Crystals of the Cu3Au type and their Debye temperature, mean nearest-neighbour distance and elastic constant C44

The table that follows gathers 10 crystals of the Cu3Au type together with their Debye temperature, mean nearest-neighbour distance and elastic constant C44. The values are not measured but calculated, with PBE as implemented in CP2K.

| crystal | elastic Debye temperature (K) | mean nearest-neighbour distance (Å) | C44 (GPa) |
|---|---|---|---|
| InCd3 | 83.4 | 3.25 | 1.67 |
| Ti3Au | 224.6 | 2.88 | 24.33 |
| LaPb3 | 144.8 | 3.53 | 25.13 |
| TaHg3 | 192.9 | 3.07 | 50.43 |
| HgPd3 | 211.5 | 2.87 | 53.77 |
| Ti3Zn | 412.7 | 2.85 | 60.76 |
| LuPd3 | 285.9 | 2.89 | 77.27 |
| VZn3 | 409.6 | 2.71 | 84.71 |
| Pd3Ru | 367.0 | 2.77 | 115.75 |
| TaRh3 | 450.3 | 2.75 | 190.12 |

- I find that mean nearest-neighbour distance and Debye temperature tend to move in opposite directions: where the mean nearest-neighbour distance is larger, the Debye temperature is usually lower.
- A counterexample: LuPd3 (mean nearest-neighbour distance 2.89 Å, Debye temperature 285.9 K) and HgPd3 (mean nearest-neighbour distance 2.87 Å, Debye temperature 211.5 K). The mean nearest-neighbour distance of LuPd3 is larger, yet its Debye temperature is higher.
- The mean nearest-neighbour distance hardly distinguishes HgPd3 from Ti3Zn, being 2.87 Å and 2.85 Å respectively. Their Debye temperature does: 211.5 K for HgPd3, 412.7 K for Ti3Zn.
- No crystal in the table exceeds LaPb3 in mean nearest-neighbour distance (3.53 Å), and none falls below VZn3 (2.71 Å).